**Crystals of three elements: elastic constant C44, bulk modulus, elastic constant C13 and density of states near the Fermi level**

In this section I turn to 10 crystals of three elements. Their elastic constant C44, bulk modulus, elastic constant C13 and density of states near the Fermi level, as listed below, come from calculations with PBEsol that I carried out in the unnamed plane-wave code.

\begin{tabular}{lrrrr}
\hline
crystal & C44 (GPa) & bulk modulus (GPa) & C13 (GPa) & DOS within 0.2 eV of the Fermi level (states/eV per atom) \\
\hline
Ta2MoN3 (P-6m2) & 170.82 & 363.97 & 217.2 & 0.38 \\
Al4CuRh5 (P4/mmm) & 120.95 & 212.50 & 153.6 & 0.30 \\
BaNiIr2 (R3m) & 10.71 & 109.14 & 18.3 & 1.02 \\
Ga3In2Sb5 (R3m) & 22.59 & 47.13 & 26.1 & 0.04 \\
AlNiPt (I4mm) & 116.21 & 207.13 & 184.1 & 0.44 \\
LiScGe (P6\_3mc) & 70.53 & 73.26 & 39.5 & 0.25 \\
Ta3NbN2 (P3m1) & 124.58 & 276.03 & 217.9 & 0.38 \\
Al2CuPt (P4/mmm) & 93.21 & 167.95 & 159.6 & 0.25 \\
GaBSb2 (P3m1) & 35.52 & 69.10 & 33.4 & 0.12 \\
TaNbSe8 (P422) & 26.78 & 55.44 & 14.6 & 0.24 \\
\hline
\end{tabular}

No crystal in the table exceeds BaNiIr2 in density of states near the Fermi level (1.02 states/eV per atom), and none falls below Ga3In2Sb5 (0.04 states/eV per atom). Looking down the table, I see that the crystals with a higher bulk modulus mostly show a higher density of states near the Fermi level too. Consider Al4CuRh5 and BaNiIr2. The bulk modulus is 212.50 GPa for Al4CuRh5 and 109.14 GPa for BaNiIr2, so Al4CuRh5 has the higher bulk modulus. Its density of states near the Fermi level, however, is lower: 0.30 states/eV per atom, as against 1.02 states/eV per atom.